## Crystals of space group P2/m: volume per atom and Young's modulus

For 9 crystals of space group P2/m, the volume per atom and Young's modulus were calculated with PET-OMat-S using UPET 0.3.1, and the results are given below. The mean atomic mass in the table is not a calculated result but follows directly from the formula.

| crystal | volume per atom (Å³) | mean atomic mass (u) | Young's modulus (GPa) |
|---|---|---|---|
| BaMgCd4Sb4 | 30.568 | 109.8 | 29 |
| BaCaCd4Sb4 | 31.660 | 111.4 | 41 |
| RuMoTe2Se2 | 21.764 | 101.7 | 137 |
| CoPt2RuSi8 | 15.107 | 64.6 | 96 |
| Ca3Mg3N4 | 16.184 | 24.9 | 104 |
| FeNiPdPt | 13.140 | 104.0 | 258 |
| BaSrCd4Sb4 | 32.603 | 116.2 | 40 |
| CrMoC2S2 | 13.428 | 39.3 | 201 |
| Mn6Ni5Pt | 12.836 | 68.2 | 125 |

The volume per atom and the Young's modulus tend to move in opposite directions: a larger volume per atom usually goes with a lower Young's modulus. RuMoTe2Se2 goes against this tendency: its volume per atom is larger than that of CoPt2RuSi8 (21.764 Å³ against 15.107 Å³), yet its Young's modulus is higher (137 GPa against 96 GPa). Likewise, CrMoC2S2 has a larger volume per atom than Mn6Ni5Pt (13.428 Å³ and 12.836 Å³), while its Young's modulus is higher, with 201 GPa compared with 125 GPa. The Young's modulus does not change in one direction along the series BaMgCd4Sb4 29 GPa, BaCaCd4Sb4 41 GPa, BaSrCd4Sb4 40 GPa, although only one element moves down its group. Some of the crystals considered here exist only on paper, and the calculations do not show whether all of them can be made.